For 8 crystals of space group P-4m2 that contain molybdenum, the table gives the density, maximum zone-centre phonon frequency without LO shift and formation energy that UPET 0.3.1 yields at the PET-OMat-S level.

```
crystal     density (g/cm³)  max. phonon at Γ, no LO shift (cm⁻¹)  formation energy (eV/atom)
MoSiC2                5.244                                   685                       0.360
TiV3Mo8               8.154                                   361                       0.274
TiCo8Mo3              9.273                                   386                      -0.052
TiNb2Co8Mo            8.958                                   364                      -0.149
TaPt2Mo5             13.652                                   268                      -0.187
TiMoS4                4.179                                   383                      -0.555
HfMoS4                5.856                                   370                      -0.697
Li12WMoN8             3.602                                   891                      -0.831
```

Where the density is higher, the maximum zone-centre phonon frequency without LO shift is usually lower. TiCo8Mo3 and TiV3Mo8 run against this tendency: TiCo8Mo3 has the higher density of the two (9.273 g/cm³ against 8.154 g/cm³), yet its maximum zone-centre phonon frequency without LO shift, 386 cm⁻¹, is higher than that of TiV3Mo8, 361 cm⁻¹. Of all entries, TaPt2Mo5 has the highest density, at 13.652 g/cm³, and Li12WMoN8 has the lowest, at 3.602 g/cm³.